The table below lists the surface energy, work function and density of states near the Fermi level of 8 films that contain tin, all calculated with PBEsol in VASP 6.6.1.

```
crystal,crystal structure,film,surface energy (J/m²),work function (eV),DOS within 0.2 eV of the Fermi level (states/eV per atom)
AuSn2(001),Pbca,17.7 Å,0.65,4.326,0.5
PtSn4(110),Ccce,5.6 Å,0.66,4.407,0.4
CuAuSn8(100),C222,12.9 Å,0.68,4.254,0.5
CuAuSn2(010),Imm2,5.2 Å,1.13,4.438,0.6
NiCu2Sn(010),P2_1/m,4.3 Å,1.21,4.622,0.6
Ni3Ag2Sn2(001),C2/m,10.0 Å,1.23,4.344,0.6
ZrTiSn2(100),Pmn2_1,6.3 Å,1.32,3.991,0.8
Ni3Sn(111),Cu3Au type,8.5 Å,1.65,4.759,1.3
```

As a rough guide, the crystals whose surface energy is higher are mostly also the ones whose density of states near the Fermi level is higher. Compare PtSn4(110) with AuSn2(001): the surface energy is 0.66 J/m² for PtSn4(110) and 0.65 J/m² for AuSn2(001), so PtSn4(110) has the higher surface energy. Even so, its density of states near the Fermi level of 0.4 states/eV per atom is lower than the 0.5 states/eV per atom of AuSn2(001).